### On the density, mean nearest-neighbour distance and formation energy of crystals of four elements

The following table lists 9 crystals of four elements together with their density, mean nearest-neighbour distance and formation energy, values that were obtained from PBEsol calculations carried out in VASP. The mean atomic mass requires no calculation, since it is fixed by the chemical formula alone.

```
crystal,density (g/cm³),mean nearest-neighbour distance (Å),formation energy (eV/atom),mean atomic mass (u)
La2CuPdSb4 (P-4m2),8.0,2.9297,-0.84,116.85
Na2Ga2Te3Se (Fmm2),5.1,2.7423,-0.62,80.90
CoCuAuSn (P3m1),11.0,2.4863,0.16,109.54
InAuAsCl (R3m),6.3,2.4506,-0.14,105.54
Al2Ga2As3P (Pm),4.2,2.4108,-0.39,56.14
Nb4TlO5F (P4/mmm),7.7,2.1646,-2.23,61.36
Sc2CuGeN4 (P-6m2),4.9,2.0091,-0.61,35.26
MgCuW2O8 (P2),7.5,1.8825,-2.07,48.63
YInAg2H8 (I-4),5.7,1.8782,0.05,35.63
```

As a rough tendency, rather than a strict rule, the mean atomic mass is higher for those crystals whose mean nearest-neighbour distance is larger. An exception can be seen in Na2Ga2Te3Se compared with CoCuAuSn, since Na2Ga2Te3Se has a larger mean nearest-neighbour distance (2.7423 Å as opposed to 2.4863 Å) but a lower mean atomic mass (80.90 u as opposed to 109.54 u).

Of all the crystals listed, La2CuPdSb4 shows the largest mean nearest-neighbour distance (2.9297 Å), while the smallest mean nearest-neighbour distance belongs to YInAg2H8 (1.8782 Å). InAuAsCl and Al2Ga2As3P share almost the same mean nearest-neighbour distance (2.4506 Å as against 2.4108 Å), and yet the mean atomic mass of InAuAsCl, 105.54 u, stands clearly apart from the 56.14 u of Al2Ga2As3P.